The table lists effective hole mass and effective electron mass for 12 crystals that contain aluminium, calculated with MS2 in VASP. Before these runs, all structures were relaxed using PBEsol. The mean atomic mass is not a calculated result. It follows from the formula. These calculations do not show whether all of these crystals can be made, and some exist only on paper.

\begin{tabular}{lrrr}
\hline
crystal & hole mass (mₑ) & mean atomic mass (u) & electron mass (mₑ) \\
\hline
ScAlBi2O6 (R3) & 1.01 & 59 & 1.10 \\
Sc2AlBN4 (Pm) & 1.95 & 23 & 0.49 \\
Y2AlBN4 (Pm) & 1.51 & 34 & 0.52 \\
Sc2AlIn2N5 (Cm) & 0.70 & 42 & 0.57 \\
AlIn2SbAs2 (P3m1) & 0.08 & 88 & 0.03 \\
Sc2AlGaO6 (R3) & 1.57 & 28 & 2.50 \\
AlGa4InN6 (P3m1) & 0.59 & 42 & 0.16 \\
ScAlIn2O6 (R3) & 1.53 & 40 & 0.30 \\
AlInSbP (P3m1) & 0.23 & 74 & 0.11 \\
AlGaIn2N4 (P3m1) & 0.28 & 48 & 0.09 \\
AlIn3SbP3 (R3m) & 0.20 & 73 & 0.12 \\
AlGaInAs3 (Imm2) & 0.15 & 73 & 0.07 \\
\hline
\end{tabular}

As a rule, though not without exceptions, a crystal with a larger effective electron mass also has a larger effective hole mass. ScAlBi2O6 and Sc2AlBN4 run against this: ScAlBi2O6 has the larger effective electron mass (1.10 mₑ against 0.49 mₑ), yet its effective hole mass is smaller, 1.01 mₑ against 1.95 mₑ. Sc2AlGaO6 has the largest effective electron mass (2.50 mₑ), AlIn2SbAs2 the smallest (0.03 mₑ).